Table of indium-doped crystals: maximum gap near the Fermi level and substitution energy

With PBE in GPAW, the maximum gap near the Fermi level and substitution energy were calculated for 9 indium-doped crystals. The results are listed in the table.

```
crystal	crystal structure	defect	max. gap near the Fermi level (eV)	substitution energy (eV)
CsCdF3	cubic perovskite	In-doped, cell of 40 atoms	2.895	0.4
CdPtF6	R-3	In-doped, cell of 32 atoms	1.976	-3.3
CdTe	zinc blende	In-doped, cell of 32 atoms	0.459	0.9
SiS2	–	In-doped, sheet, cell of 24 atoms	3.115	1.9
CaLu2S4	spinel	In-doped, cell of 28 atoms	1.499	3.5
Al5GaAs6	P3m1	In-doped, cell of 36 atoms	1.076	0.6
Al2SbAs	P-4m2	In-doped, cell of 32 atoms	0.615	0.3
GeSiC2	P-4m2	In-doped, cell of 32 atoms	1.366	2.7
Ba2ZrSnO6	P4/mmm	In-doped, cell of 40 atoms	2.473	2.0
```

At the top of the range in substitution energy stands In-doped CaLu2S4, with 3.5 eV. At the bottom stands In-doped CdPtF6, with −3.3 eV. For these crystals, the maximum gap near the Fermi level cannot be told from the substitution energy. No clear relation is found. If only the 3 crystals that contain cadmium are taken, the mean substitution energy is −0.7 eV. For the others, the mean is 1.8 eV.

Neutral defects are considered. The energies are for atoms exchanged with the pure elements.